**Calculation results for crystals of space group R-3c, mean nearest-neighbour distance and density**

Calculations with PET-OMat-S in UPET 0.3.1 gave the mean nearest-neighbour distance and density of 14 crystals of space group R-3c. These values are collected in the table. The mean atomic mass was worked out from the formula. The calculations did not produce it.

| crystal | mean nearest-neighbour distance (Å) | mean atomic mass (u) | density (g/cm³) |
|---|---|---|---|
| FeBO3 | 1.52 | 22.93 | 4.10 |
| TaHO3 | 1.59 | 45.99 | 8.38 |
| AlF3 | 1.82 | 20.99 | 3.01 |
| GaF3 | 1.92 | 31.68 | 4.22 |
| PdF3 | 2.03 | 40.85 | 4.91 |
| InF3 | 2.11 | 42.95 | 4.41 |
| YScO3 | 2.12 | 36.37 | 4.74 |
| In2O3 | 2.16 | 55.53 | 6.94 |
| Zr3N2 | 2.27 | 60.34 | 6.89 |
| Zr3O | 2.27 | 72.42 | 6.67 |
| LuAl7Au3 | 2.65 | 86.80 | 8.04 |
| Lu2S3 | 2.66 | 89.22 | 6.21 |
| InBr3 | 2.74 | 88.63 | 4.68 |
| Pd2PtBi3 | 2.88 | 172.48 | 12.25 |

Crystals with a higher mean atomic mass mostly have a larger mean nearest-neighbour distance as well. Check TaHO3 and YScO3 for yourself. TaHO3 has the higher mean atomic mass (45.99 u, against 36.37 u for YScO3), yet its mean nearest-neighbour distance (1.59 Å) is smaller than that of YScO3 (2.12 Å).